This table holds the volume per atom and density that I calculated for 9 crystals that contain boron. The calculations were done with PBEsol in VASP 6.6.1. I did not calculate the mean atomic mass. It is taken from the formula of each crystal.

```
crystal	volume per atom (Å³)	mean atomic mass (u)	density (g/cm³)
Al3BN4 (Pm)	9.292	18	3.301
AlGa2BSb4 (R3m)	26.032	83	5.297
Ni2BC (Pbcm)	7.931	35	7.339
Sc6TlSnB2 (Fm-3m)	19.683	61	5.184
Zr4BS2N (P-3m1)	15.219	57	6.190
NbMoB4 (Pmmm)	8.863	39	7.248
B12Bi2SbAs3P6 (Pm)	13.747	45	5.436
AlIn4BP6 (P3m1)	22.235	57	4.250
Al3BAs4 (Amm2)	20.509	49	3.962
```

The mean atomic mass and the volume per atom tend to rise together: a higher mean atomic mass usually comes with a larger volume per atom. This does not hold for Sc6TlSnB2 and AlIn4BP6. Although Sc6TlSnB2 has the higher mean atomic mass (61 u against 57 u), its volume per atom of 19.683 Å³ is smaller than that of AlIn4BP6, 22.235 Å³.